For each of 6 sheets that contain iodine, the file records the ionisation energy, minimum direct gap and electron affinity as calculated with LDA using GPAW 26.7.0. Structures were taken as relaxed with rev-vdW-DF2 prior to the calculations reported here.

| crystal | form | ionisation energy (eV) | minimum direct gap (eV) | electron affinity (eV) |
|---|---|---|---|---|
| BiIO | 2 layers | 6.50 | 1.7 | 5.090 |
| PbI2 | 2 layers | 6.16 | 2.4 | 3.871 |
| TlAuI4 | 2 layers | 5.78 | 0.3 | 5.606 |
| Sn2SbS2I3 | single layer | 5.45 | 1.1 | 4.374 |
| Ge2IN | single layer | 5.36 | 0.9 | 4.525 |
| TlI | 3 layers | 5.25 | 2.1 | 3.161 |

As a rule, though not without exception, a larger minimum direct gap is accompanied by a smaller electron affinity in this set. One counter-example is BiIO, whose minimum direct gap of 1.7 eV is larger than the 1.1 eV of Sn2SbS2I3. Even so, its electron affinity is larger, at 5.090 eV compared with 4.374 eV. At 5.606 eV, the electron affinity of TlAuI4 is the largest in the table, whereas that of TlI, at 3.161 eV, is the smallest.